Table of maximum gap near the Fermi level and defect formation energy for indium vacancies

For 9 indium vacancies, the table gives the maximum gap near the Fermi level and defect formation energy as calculated with PBEsol in VASP.

| crystal | crystal structure | defect | max. gap near the Fermi level (eV) | defect formation energy (eV) |
|---|---|---|---|---|
| BaInBO3F2 | P-62c | In vacancy, cell of 47 atoms | 3.380 | 8.356 |
| AlInCdO4 | Cm | In vacancy, −1.6% biaxial strain in the (11-20) plane, cell of 27 atoms | 1.254 | 8.518 |
| AlGaInP3 | Imm2 | In vacancy, cell of 29 atoms | 1.131 | 3.856 |
| InAlN2 | Cm | In vacancy, +1% biaxial strain in the (10-10) plane, cell of 31 atoms | 0.505 | 5.993 |
| Zn2InCuSe4 | I-42m | In vacancy, cell of 31 atoms | 0.441 | 3.047 |
| AlGaIn4P6 | Cm | In vacancy (site 2 of 4), cell of 35 atoms | 0.432 | 4.042 |
| InCuSn2P4 | I-4 | In vacancy, cell of 31 atoms | 0.244 | 3.035 |
| In4AsP3 | R3m | In vacancy (site 3 of 4), +1% biaxial strain in the (0001) plane, cell of 31 atoms | 0.237 | 3.903 |
| AlGaInSb3 | Cm | In vacancy (site 2 of 2), cell of 23 atoms | 0.207 | 1.936 |

The largest maximum gap near the Fermi level belongs to the In vacancy in BaInBO3F2 (3.380 eV), the smallest maximum gap near the Fermi level to the In vacancy in AlGaInSb3 (0.207 eV). The maximum gap near the Fermi level and the defect formation energy tend to rise together. Compare the In vacancy in AlGaInP3 with the In vacancy in AlGaIn4P6: the maximum gap near the Fermi level is 1.131 eV and 0.432 eV, so the In vacancy in AlGaInP3 has the larger maximum gap near the Fermi level. The defect formation energy of the In vacancy in AlGaInP3 (3.856 eV) is nevertheless lower than that of the In vacancy in AlGaIn4P6 (4.042 eV). Defect energies are for neutral defects, with atoms exchanged with the pure elements.